This table collects distance to the site's neighbours and change in volume per atom for 11 iodine-doped crystals, all obtained from PET-OMat-S calculations in UPET 0.3.1.

| crystal | crystal structure | defect | mean distance to neighbours (Å) | change in volume (%) |
|---|---|---|---|---|
| MgCd2Se3 | P3m1 | I-doped, cell of 24 atoms | 3.0338 | 3.3 |
| MgTe | wurtzite | I-doped, cell of 36 atoms | 3.0518 | 1.1 |
| AlCuS2 | I-42d | I-doped, cell of 32 atoms | 2.7514 | 2.8 |
| MgCdSe2 | P3m1 | I-doped, cell of 36 atoms | 3.0164 | 1.9 |
| NaCrSe2 | R-3m | I-doped, cell of 28 atoms | 2.8533 | 2.5 |
| SnPbTeSe | R3m | I-doped, cell of 28 atoms | 3.4039 | 1.3 |
| AlInS3 | R-3 | I-doped, cell of 30 atoms | 3.1256 | 4.5 |
| Cd3SeS2 | P3m1 | I-doped, cell of 36 atoms | 3.0476 | 1.9 |
| Ga2TeSO | Imm2 | I-doped, cell of 30 atoms | 2.7028 | 1.5 |
| Zn4CdSe5 | R3m | I-doped, cell of 30 atoms | 2.9472 | 2.1 |
| MgZnTe2 | P-4m2 | I-doped, cell of 32 atoms | 3.0362 | 1.5 |

I-doped AlInS3 has the largest change in volume per atom in the table, 4.5 %, and I-doped MgTe the smallest, 1.1 %. The data give no clear link between the distance to the site's neighbours and the change in volume per atom.